We calculated the effective hole mass, minimum direct gap and formation energy of 9 crystals of three elements. The method was PBE, and the runs were done in Quantum ESPRESSO. The mean atomic mass needs no calculation of this kind. You can read it off the formula.

| crystal | hole mass (mₑ) | minimum direct gap (eV) | formation energy (eV/atom) | mean atomic mass (u) |
|---|---|---|---|---|
| InBN2 (Cm) | 0.349 | 0.782 | 0.10 | 38.4 |
| GaIn2P3 (C222_1) | 0.181 | 0.717 | -0.29 | 65.4 |
| SnPb2S4 (Ama2) | 0.953 | 1.837 | -0.45 | 94.5 |
| Zn7HgS8 (P3m1) | 0.392 | 1.519 | -0.72 | 57.2 |
| LiTaN2 (R-3m) | 0.367 | 1.916 | -0.89 | 54.0 |
| CaPdBr6 (R-3) | 2.938 | 0.758 | -0.92 | 78.2 |
| Rb2BrCl (P4mm) | 1.529 | 4.167 | -1.86 | 71.6 |
| Mg5Zn2O7 (I4/mmm) | 0.869 | 3.220 | -2.29 | 26.0 |
| MgHfO3 (Cmce) | 1.469 | 3.465 | -3.12 | 50.2 |

Put the effective hole mass next to the formation energy. Where the effective hole mass is larger, the formation energy is mostly lower. Not every pair follows this. For SnPb2S4, the effective hole mass is 0.953 mₑ, above the 0.367 mₑ of LiTaN2. But the formation energy of SnPb2S4 is -0.45 eV/atom, which is higher than the -0.89 eV/atom of LiTaN2.

Likewise for CaPdBr6 compared with Mg5Zn2O7. The larger effective hole mass belongs to CaPdBr6, with 2.938 mₑ against 0.869 mₑ. Its formation energy should then follow the tendency. Instead it is higher, with -0.92 eV/atom against -2.29 eV/atom for Mg5Zn2O7. In the table, CaPdBr6 has the largest effective hole mass. That value is 2.938 mₑ. At the other end sits GaIn2P3, with 0.181 mₑ.